I have now computed work function, mean nearest-neighbour distance and density of states near the Fermi level for 8 films with (110) faces that contain germanium with r2SCAN, running the unnamed code, and the results are collected in the following table.

```
crystal          crystal structure                    film  work function (eV)  mean nearest-neighbour distance (Å)  DOS within 0.2 eV of the Fermi level (states/eV per atom)
CoGe(110)                     C2/m                  10.6 Å                4.83                                 2.33                                                       0.68
NiGe(110)                     Pnma                   8.7 Å                4.56                                 2.29                                                       0.38
TiNiGe2(110)                Pmn2_1                   9.8 Å                4.52                                 2.42                                                       0.58
TiVGe4(110)                   F222                   6.4 Å                4.48                                 2.51                                                       0.51
TiTaSi3Ge(110)                   –  8 Å, Ge at the surface                4.25                                 2.51                                                       0.47
MoSiGe(110)                   I4mm                   4.6 Å                4.24                                 2.51                                                       0.63
HfTiSi2Ge2(110)               F222                   8.6 Å                4.11                                 2.53                                                       0.51
ZrTiSi2Ge2(110)               F222                  11.0 Å                3.92                                 2.58                                                       0.42
```

Among these results, NiGe(110) has the smallest mean nearest-neighbour distance (2.29 Å) and ZrTiSi2Ge2(110) the largest mean nearest-neighbour distance (2.58 Å). Broadly, a crystal with a larger mean nearest-neighbour distance has a smaller work function in these results. I note an exception in CoGe(110) compared with NiGe(110): its mean nearest-neighbour distance is larger (2.33 Å versus 2.29 Å), while its work function is larger (4.83 eV versus 4.56 eV).